Calculated layer spacing, mean nearest-neighbour distance and energy above the bulk of sheets that contain tellurium

We look at the layer spacing, mean nearest-neighbour distance and energy above the bulk of 10 sheets that contain tellurium. The numbers are calculated, not measured. The method is PET-MAD-S 1.6+D3(BJ), and the program is UPET.

| crystal | form | layer spacing (Å) | mean nearest-neighbour distance (Å) | energy above the bulk (J/m²) |
|---|---|---|---|---|
| CdMoTeO6 | 2 layers | 9.0203 | 1.86 | 0.6 |
| Mo5Te2Se8 | 2 layers | 6.7068 | 2.55 | 0.5 |
| MoTeSe | 3 layers | 6.8020 | 2.60 | 0.5 |
| GeBiTe3 | 3 layers | 7.2874 | 2.67 | 0.3 |
| Sb4Te3S3 | 2 layers | 9.9297 | 2.75 | 0.3 |
| Sb6Te4Se4S | 2 layers | 9.9620 | 2.87 | 0.4 |
| InBiSb4Te9 | 2 layers | 10.4214 | 2.99 | 0.4 |
| Bi2Te2S | 2 layers | 10.0310 | 3.01 | 0.3 |
| Sb2Te3 | 3 layers | 10.4990 | 3.02 | 0.4 |
| BiSbTe3 | 2 layers | 10.5691 | 3.05 | 0.4 |

The layer spacing and the mean nearest-neighbour distance tend to go together. A larger layer spacing mostly comes with a larger mean nearest-neighbour distance. One exception is CdMoTeO6 against MoTeSe. CdMoTeO6 has the larger layer spacing (9.0203 Å against 6.8020 Å). Yet its mean nearest-neighbour distance is smaller: 1.86 Å against 2.60 Å. Of all crystals in the table, BiSbTe3 has the largest mean nearest-neighbour distance, at 3.05 Å. The smallest mean nearest-neighbour distance belongs to CdMoTeO6, at 1.86 Å.